The 9 films that contain lithium in the table below are compared by their surface energy and mean nearest-neighbour distance. Every entry is a calculated value, obtained with PET-MAD-S 1.6 as implemented in UPET.

```
crystal            crystal structure    film  surface energy (J/m²)  mean nearest-neighbour distance (Å)
Li9Al4(100)                      P-1   8.7 Å                   0.98                               2.6787
RbLiSe(100)                   P4/nmm  11.4 Å                   0.40                               2.8139
Li4IN(11-20)                    R-3m   7.7 Å                   0.22                               2.0867
LiAl3(100)                    I4/mmm   6.1 Å                   0.95                               2.7590
Rb2LiRhCl6(10-10)              P-3m1  11.9 Å                   0.15                               2.5665
Li7Sn2(100)                     Cmmm   9.7 Å                   0.59                               2.7045
Li3Bi(0001)                 P6_3/mmc   8.5 Å                   0.39                               2.7291
LiAg3(10-10)                P6_3/mmc   9.8 Å                   0.86                               2.7864
Li2Pt(11-20)                  P6/mmm  10.4 Å                   0.94                               2.4650
```

The spread in surface energy is bounded by Rb2LiRhCl6(10-10), at 0.15 J/m², and Li9Al4(100), at 0.98 J/m². Within this set, surface energy and mean nearest-neighbour distance vary without an evident link.